Calculations with r2SCAN in GPAW were carried out for 11 point defects in crystals that contain titanium, and the resulting density of states near the Fermi level, change in volume per atom and distance to the site's neighbours are collected below.

| crystal | crystal structure | defect | DOS within 0.4 eV of the Fermi level (states/eV per atom) | change in volume (%) | mean distance to neighbours (Å) |
|---|---|---|---|---|---|
| TiNb2Mo2N5 | P3m1 | 25% V | 0.3 | −1.4 | 2.118 |
| TiTaNb4N6 | P3m1 | 16.7% C | 0.3 | 1.2 | 2.194 |
| Ti3CN2 | P-3m1 | 16.7% Hf | 0.4 | 4.0 | 2.237 |
| Ti5NbRu6 | I4/mmm | 20% Hf | 0.5 | 2.7 | 2.739 |
| TiCrC2 | R-3m | Ta-doped, cell of 28 atoms | 0.5 | 1.3 | 2.162 |
| Ti3Ta2Si3 | Ama2 | 25% Sc | 0.6 | 2.0 | 3.060 |
| Ti2Al3Cu | Cm | 16.7% Zn | 0.7 | −0.7 | 2.771 |
| TiInNi2 | Heusler | 25% Hf | 0.7 | 2.2 | 2.701 |
| Ti4Co7Ge6 | Im-3m | 16.7% Sb | 0.9 | 3.3 | 2.499 |
| Ti3Au | Pm-3n | 16.7% Hf | 1.0 | 4.0 | 3.005 |
| Ti | hcp | 6.25% Mg | 1.1 | 1.0 | 2.927 |

If the table is divided, the 3 crystals that contain nitrogen give a mean density of states near the Fermi level of 0.3 states/eV per atom, and the others give 0.8 states/eV per atom. On the whole, the density of states near the Fermi level is higher where the distance to the site's neighbours is larger, although the tendency is not strict. One departure from this is found for Ti3Ta2Si3 with 25% Sc compared with Ti4Co7Ge6 with 16.7% Sb. The distance to the site's neighbours is larger for Ti3Ta2Si3 with 25% Sc (3.060 Å against 2.499 Å), but the density of states near the Fermi level is lower (0.6 states/eV per atom against 0.9 states/eV per atom).